The table lists the outward shift of the neighbours and maximum shift of a host atom of 11 point defects in crystals that contain nitrogen, calculated with PBEsol in VASP.

```
crystal,crystal structure,defect,mean outward shift of neighbours (Å),max. shift of a host atom (Å)
Al4GaN5,R3m,"Al vacancy (site 2 of 4), cell of 39 atoms",0.24,0.3
CrH12IN4Cl2,C2/m,"I-on-Cl antisite, cell of 40 atoms",0.22,0.5
LiNO3,R-3c,"Li vacancy, cell of 39 atoms",0.10,0.1
TaNbIn2N4,P-6m2,"In-on-Nb antisite, cell of 32 atoms",0.10,0.1
Si4GeSnN8,Pm,"Ge-on-Si antisite (site 1 of 4), cell of 28 atoms",0.08,0.1
HfTi2N3,P-3m1,"Hf vacancy, cell of 47 atoms",0.06,0.1
Sc4In3N7,R3m,"N vacancy (site 7 of 7), cell of 41 atoms",0.05,0.1
CrMo2N3,P-6m2,"Mo vacancy, cell of 23 atoms",0.05,0.1
HfTiNbN3,I4mm,"Nb-on-Ti antisite, cell of 30 atoms",0.05,0.1
Mg2SiSnN4,I-4,"Mg-on-Sn antisite, cell of 32 atoms",0.02,0.1
HfNbN2,P-6m2,"N vacancy, cell of 35 atoms",0.00,0.1
```

As a rule, though not always, a larger outward shift of the neighbours comes with a larger maximum shift of a host atom. The tendency does not hold for the Al vacancy in Al4GaN5 and the I-on-Cl antisite in CrH12IN4Cl2. Although the Al vacancy in Al4GaN5 has a larger outward shift of the neighbours (0.24 Å, against 0.22 Å for the I-on-Cl antisite in CrH12IN4Cl2), its maximum shift of a host atom of 0.3 Å is smaller than the 0.5 Å of the I-on-Cl antisite in CrH12IN4Cl2. The outward shift of the neighbours is largest for the Al vacancy in Al4GaN5, at 0.24 Å, and smallest for the N vacancy in HfNbN2, at 0.00 Å.